# Crystals with the zinc-blende structure and their volume per atom and density

We calculated the volume per atom and density of 15 crystals with the zinc-blende structure with PBE, using GPAW 26.7.0. The results are given in the table. The mean atomic mass needs no calculation. It follows from the formula.

```
crystal,mean atomic mass (u),volume per atom (Å³),density (g/cm³)
BeS,21,14.59,2.34
TiP,39,21.38,3.06
AlCu,45,21.51,3.49
GaP,50,21.30,3.92
MgSe,52,26.91,3.19
CaSe,60,35.94,2.75
BeTe,68,22.75,4.99
ZnSe,72,23.51,5.10
CdS,72,25.91,4.63
GaAs,72,23.99,5.01
SmS,91,34.09,4.44
InAs,95,29.48,5.34
CdSe,96,29.58,5.37
GaSb,96,30.11,5.28
HgS,116,27.09,7.13
```

- The volume per atom is largest for CaSe and smallest for BeS.
- The mean atomic mass tends to be higher in crystals whose volume per atom is larger.
- Compare CaSe and HgS. The volume per atom is 35.94 Å³ for CaSe and 27.09 Å³ for HgS. The mean atomic mass of CaSe, 60 u, is nevertheless lower than that of HgS, 116 u.
- The volume per atom of MgSe (26.91 Å³) is close to that of HgS (27.09 Å³). The mean atomic mass, however, is 52 u for MgSe and 116 u for HgS.
- Going down the group, the volume per atom grows step by step: GaP 21.30 Å³, GaAs 23.99 Å³, GaSb 30.11 Å³.